**Crystals that contain germanium compared by transverse speed of sound, volume per atom and elastic constant C33**

The values in the following table, the transverse speed of sound, volume per atom and elastic constant C33 of 6 crystals that contain germanium, were obtained from MACE-MPA-0 calculations in MACE.

```
crystal,transverse speed of sound (km/s),volume per atom (Å³),C33 (GPa)
Ge3Sn (P-4m2),2.18,26.062,81.05
Si2Ge3Sn (I-4m2),2.49,23.873,86.40
GeSnS2 (R-3m),2.34,22.569,91.36
Si6GeSn (R3m),3.39,22.435,139.45
HfMoGe (I4mm),2.51,17.462,217.97
WSiGe (P3_212),3.50,14.185,389.24
```

Of the crystals in the table, Ge3Sn has the largest volume per atom, at 26.062 Å³, while WSiGe has the smallest, at 14.185 Å³. Here the volume per atom and the elastic constant C33 rank the crystals in exactly opposite order.